**Defect formation energy and gap between filled and empty levels of point defects in crystals that contain zinc**

Listed below are 7 point defects in crystals that contain zinc with their defect formation energy and gap between filled and empty levels, all calculated in GPAW with PBEsol.

```
crystal      crystal structure                                      defect  defect formation energy (eV)  gap between filled and empty levels (eV)
ZnSe2                     Pa-3         Se-on-Zn antisite, cell of 24 atoms                          3.53                                       0.0
MgZnO2                    P3m1  O vacancy (next to 4 Zn), cell of 31 atoms                          3.90                                       2.0
Zn3HgTe2Se2               Pmm2         Zn-on-Hg antisite, cell of 32 atoms                         −0.66                                       0.4
ZnCd6S7                     Cm            S interstitial, cell of 29 atoms                          1.40                                       0.7
Mg3ZnSe4                  R-3m                Zn vacancy, cell of 31 atoms                          2.40                                       0.0
Zn2TeS                    P3m1  Te vacancy (site 3 of 3), cell of 35 atoms                          2.53                                       0.3
Mg2Zn2SeS3                P3m1           Mg interstitial, cell of 33 atoms                          1.09                                       0.6
```

Crystals that contain selenium, 4 in number, average 0.2 eV in gap between filled and empty levels. The remaining ones average 1.0 eV. Across these crystals, the defect formation energy gives no clear guide to the gap between filled and empty levels. The defects are neutral, and their energies are for atoms exchanged with the pure elements.